### Crystals of space group R3: calculated maximum atomic spin moment and volume per atom

We calculated the maximum atomic spin moment and volume per atom of 16 crystals of space group R3 at the PBE level with Quantum ESPRESSO. The values are listed in the table below.

| crystal | max. spin moment of an atom (μB) | volume per atom (Å³) |
|---|---|---|
| Sc2TiBiO6 | 0.157 | 12.7 |
| Al2RuBiO6 | 0.573 | 10.8 |
| Sc2RuBiO6 | 0.600 | 12.8 |
| Ti3InO6 | 0.694 | 11.3 |
| V3GaO6 | 0.751 | 20.9 |
| CoIrW3Mo3 | 1.239 | 15.2 |
| FeNi2SbO6 | 1.488 | 10.4 |
| CsNiP3O9 | 1.651 | 16.5 |
| Cr2BiPO6 | 2.321 | 12.5 |
| TiCr3O6 | 2.370 | 10.0 |
| BaCo2SbAsO8 | 2.491 | 14.6 |
| Mn2BiSbO6 | 3.333 | 12.7 |
| Sc2MnBiO6 | 3.358 | 12.6 |
| Sc2MnFeO6 | 3.466 | 10.9 |
| InFe2BiO6 | 3.575 | 12.2 |
| Ti2MnCdO6 | 4.006 | 11.5 |

The values of volume per atom span the interval between 10.0 Å³, for TiCr3O6, and 20.9 Å³, for V3GaO6. The data do not reveal any clear connection between the volume per atom and the maximum atomic spin moment. Sc2RuBiO6 and Sc2MnBiO6 have almost the same volume per atom (12.8 Å³ and 12.6 Å³) but clearly different values of maximum atomic spin moment (0.600 μB and 3.358 μB).

With PBE, volumes typically come out slightly larger than in experiment, and densities therefore slightly smaller.